For 12 crystals of four elements the Young's modulus, bulk modulus, Poisson's ratio and Debye temperature were computed with MACE-MPA-0, using MACE 0.3.16, and the results are listed below.

| crystal | structure | Young's modulus (GPa) | bulk modulus (GPa) | Poisson's ratio | elastic Debye temperature (K) |
|---|---|---|---|---|---|
| Sr3Ti2NbO9 | P4/mmm | 243.4 | 172.1 | 0.26 | 611.5 |
| MnFeCoNi2 | Pm | 207.8 | 147.6 | 0.27 | 461.2 |
| Co4Ni8PdPt | P2/m | 254.2 | 204.9 | 0.29 | 454.7 |
| TiAlBi2O6 | P4/mmm | 201.4 | 159.4 | 0.29 | 447.6 |
| YSc2BiO6 | P-3m1 | 146.9 | 135.3 | 0.32 | 432.6 |
| Ba4Si3GeO12 | P1 | 70.6 | 52.1 | 0.27 | 324.1 |
| Ta3Nb3As4C2 | P-3m1 | 132.4 | 175.9 | 0.37 | 292.4 |
| Mg6Te2SeS3 | Pmm2 | 45.7 | 46.8 | 0.34 | 268.9 |
| Mg3ZnTeS3 | Amm2 | 42.1 | 49.4 | 0.36 | 260.1 |
| Li4ZnAg2Sn | R3m | 53.1 | 41.5 | 0.29 | 256.6 |
| Zn3TeSeS | P3m1 | 58.9 | 51.2 | 0.31 | 245.2 |
| Mg3Cd3Se4S2 | Cm | 41.9 | 45.1 | 0.34 | 219.3 |

In most cases, a crystal whose Debye temperature is higher also has a Young's modulus that is higher. Mg6Te2SeS3 goes against this. Its Debye temperature is higher than that of Zn3TeSeS (268.9 K against 245.2 K), yet its Young's modulus is lower (45.7 GPa against 58.9 GPa).